Calculations with PBE in GPAW 26.7.0 give the volume per atom and formation energy for each of the 7 crystals that contain magnesium in the table.

| crystal | structure | volume per atom (Å³) | formation energy (eV/atom) |
|---|---|---|---|
| BaMgC2O6 | R-3c | 12.740 | −2.17 |
| MgZn2GeO4 | P-42m | 13.259 | −1.50 |
| MgZn3S4 | P3m1 | 20.901 | −0.97 |
| MgIrP2 | R3m | 20.998 | −0.19 |
| MgMnTe2 | P-4m2 | 32.479 | −0.49 |
| CaMgF4 | Cmcm | 13.736 | −3.61 |
| Mg2GeSe3 | P-3m1 | 21.675 | −0.88 |

The volume per atom ranges from 12.740 Å³ for BaMgC2O6 to 32.479 Å³ for MgMnTe2. On the whole, the volume per atom and the formation energy rise together: where the volume per atom is larger, the formation energy is mostly higher too. Compare MgMnTe2 with MgIrP2: the volume per atom is larger for MgMnTe2 (32.479 Å³) than for MgIrP2 (20.998 Å³), while the formation energy of MgMnTe2 (−0.49 eV/atom) is lower than that of MgIrP2 (−0.19 eV/atom). This is an exception to the tendency.